**Calculated energy above the bulk, mean nearest-neighbour distance and net spin moment per atom of sheets that contain vanadium**

The energy above the bulk, mean nearest-neighbour distance and net spin moment per atom of 14 sheets that contain vanadium were computed with PBE+D3(BJ) in GPAW 26.7.0. The table collects the results.

| crystal | form | energy above the bulk (J/m²) | mean nearest-neighbour distance (Å) | net moment per atom (μB) |
|---|---|---|---|---|
| VCl3 | 2 layers | 0.24 | 2.37 | 0.5 |
| V2AsPS6 | single layer | 0.39 | 2.23 | 0.4 |
| VOF | 2 layers | 0.42 | 1.97 | 0.7 |
| ZrVAs2Cl2 | 2 layers | 0.47 | 2.50 | 0.2 |
| HfVS4 | single layer | 0.50 | 2.42 | 0.2 |
| VPt2Se6 | 2 layers | 0.53 | 2.48 | 0.1 |
| VAlTe2Se2 | 2 layers | 0.56 | 2.55 | 0.1 |
| VSeS | single layer | 0.57 | 2.40 | 0.3 |
| NbVSe4 | single layer | 0.60 | 2.52 | 0.2 |
| TaVTe4 | single layer | 0.61 | 2.73 | 0.3 |
| VSe2 | 2 layers | 0.62 | 2.47 | 0.2 |
| VTe2 | single layer | 0.63 | 2.68 | 0.2 |
| VAsBr | single layer | 0.64 | 2.52 | 0.3 |
| VPt3Se8 | single layer | 0.72 | 2.52 | 0.1 |

- Crystals with a larger mean nearest-neighbour distance mostly have a higher energy above the bulk as well.
- For ZrVAs2Cl2 and VSeS the order is not as expected. ZrVAs2Cl2 has a larger mean nearest-neighbour distance (2.50 Å against 2.40 Å) and a lower energy above the bulk (0.47 J/m² against 0.57 J/m²).
- At 2.73 Å, the mean nearest-neighbour distance of TaVTe4 is the largest in the set. The mean nearest-neighbour distance of VOF is the smallest, at 1.97 Å.
- The mean nearest-neighbour distance of ZrVAs2Cl2 (2.50 Å) is close to that of VPt3Se8 (2.52 Å). The energy above the bulk, however, is 0.47 J/m² for ZrVAs2Cl2 and 0.72 J/m² for VPt3Se8.